**Sheets that contain chlorine: energy above the bulk and mean nearest-neighbour distance**

We start from a table of 7 sheets that contain chlorine. For each one it gives the energy above the bulk and mean nearest-neighbour distance, as calculated with MACE-MPA-0+D3(BJ) in MACE 0.3.16.

| crystal | form | energy above the bulk (J/m²) | mean nearest-neighbour distance (Å) |
|---|---|---|---|
| CuCl2 | 3 layers | 0.19 | 2.2820 |
| BeCl2 | 4 layers | 0.24 | 2.2541 |
| NiICl | 2 layers | 0.31 | 2.5308 |
| ZrHfN2Cl2 | 3 layers | 0.34 | 2.3353 |
| Zn2GeP2Cl2 | 2 layers | 0.37 | 2.3119 |
| Bi4BrCl3O4 | single layer | 0.38 | 2.5890 |
| Bi4AsTe4Cl | 2 layers | 0.43 | 3.0305 |

As a rule, the energy above the bulk and the mean nearest-neighbour distance rise together here, although the rule need not hold for every pair. A case that runs against it is Zn2GeP2Cl2, whose energy above the bulk of 0.37 J/m² exceeds the 0.31 J/m² of NiICl, while its mean nearest-neighbour distance of 2.3119 Å is smaller than the value for NiICl, 2.5308 Å. The highest energy above the bulk in the table is that of Bi4AsTe4Cl, at 0.43 J/m². At the other end stands CuCl2, with 0.19 J/m².